## Crystals of three elements: effective hole mass and mean nearest-neighbour distance

We calculated the effective hole mass and mean nearest-neighbour distance of 11 crystals of three elements with PBEsol, using VASP. The results are summarized in the table.

```
crystal             hole mass (mₑ)  mean nearest-neighbour distance (Å)
Zn2Cd3Se5 (R3m)                0.2                                 2.53
LiAg3O2 (Ibam)                 0.5                                 2.06
V2CdO6 (C2/m)                  2.6                                 1.78
TiZnCl6 (R-3)                  1.0                                 2.35
AlIn4P5 (I-4m2)                0.2                                 2.49
GeSn3O8 (I-42m)                6.6                                 1.94
BaLi4N2 (I4_1/amd)             2.0                                 2.09
SiP2O7 (P6_3/m)                1.9                                 1.55
LiAlF4 (Cmmm)                  3.2                                 1.83
LuAlO3 (P-3m1)                 1.0                                 2.06
SnC2O6 (C2)                    2.1                                 1.45
```

Crystals with a larger mean nearest-neighbour distance tend to have a smaller effective hole mass. The trend does not hold for GeSn3O8 and SiP2O7. Although GeSn3O8 has a larger mean nearest-neighbour distance (1.94 Å versus 1.55 Å), its effective hole mass is larger, at 6.6 mₑ compared with 1.9 mₑ. Among these crystals, Zn2Cd3Se5 has the largest mean nearest-neighbour distance (2.53 Å) and SnC2O6 the smallest (1.45 Å).